Crystals that contain indium: computed densities of states near the Fermi level

For 9 crystals that contain indium, the densities of states near the Fermi level were obtained from r2SCAN+SOC calculations carried out in the unnamed plane-wave code, and the results are compiled below. The geometries used here were obtained from an earlier relaxation with r2SCAN. Unlike the other quantities, the mean atomic mass is fixed by the chemical formula and requires no calculation.

| crystal | structure | DOS within 0.2 eV of the Fermi level (states/eV per atom) | mean atomic mass (u) |
|---|---|---|---|
| InSnBi | I4mm | 0.493 | 147.5 |
| ScInPdPt | F-43m | 0.455 | 115.3 |
| Y4InAgHg2 | R-3m | 0.730 | 122.4 |
| In4SbPN2 | Cm | 0.153 | 80.0 |
| AlInSbP | P3m1 | 0.028 | 73.6 |
| In2Ag | I4/mcm | 0.389 | 112.5 |
| InBiS2 | P2_1/m | 0.172 | 97.0 |
| LuInPd | P-62m | 0.581 | 132.1 |
| InPt3 | Cu3Au type | 0.694 | 175.0 |

Crystals with a higher mean atomic mass tend to show a higher density of states near the Fermi level as well. One counterexample is found in InSnBi, whose mean atomic mass is higher than that of Y4InAgHg2 (147.5 u against 122.4 u) while its density of states near the Fermi level is lower (0.493 states/eV per atom against 0.730 states/eV per atom). The highest density of states near the Fermi level is found for Y4InAgHg2 (0.730 states/eV per atom), the lowest for AlInSbP (0.028 states/eV per atom).